Point defects in crystals that contain silicon compared by distance to the site's neighbours and density of states near the Fermi level

The following table brings together 10 point defects in crystals that contain silicon, with distance to the site's neighbours and density of states near the Fermi level for each, as calculated with AM05 in the program VASP 6.6.1.

| crystal | crystal structure | defect | mean distance to neighbours (Å) | DOS within 0.4 eV of the Fermi level (states/eV per atom) |
|---|---|---|---|---|
| PdRuSi4 | R-3m | 25% As | 2.7252 | 0.4 |
| TiTa2Si2 | P4/mbm | Sb-doped, cell of 30 atoms | 2.7050 | 0.4 |
| HfReSi | P-62m | 11.1% Ga | 2.6912 | 0.4 |
| SiGe2Sn | R3m | Sb-doped, cell of 28 atoms | 2.6496 | 0.2 |
| LaIrSi3 | I4mm | 16.7% Al | 2.6170 | 0.3 |
| Si2Ge3C | P3m1 | Sb-doped, cell of 24 atoms | 2.5533 | 0.2 |
| CoSi2 | fluorite | 12.5% Pd | 2.4390 | 0.3 |
| YSi2 | P6/mmm | 25% Ge | 2.3927 | 0.5 |
| CoNiSi4 | R-3m | 25% Ge | 2.3543 | 0.2 |
| ZrNi2Si2 | I4/mmm | 25% Ga | 2.3235 | 0.7 |

At one end of the range stands PdRuSi4 with 25% As, whose distance to the site's neighbours of 2.7252 Å is the largest here. At the other end is ZrNi2Si2 with 25% Ga, with 2.3235 Å. No consistent relation between the distance to the site's neighbours and the density of states near the Fermi level emerges from these values.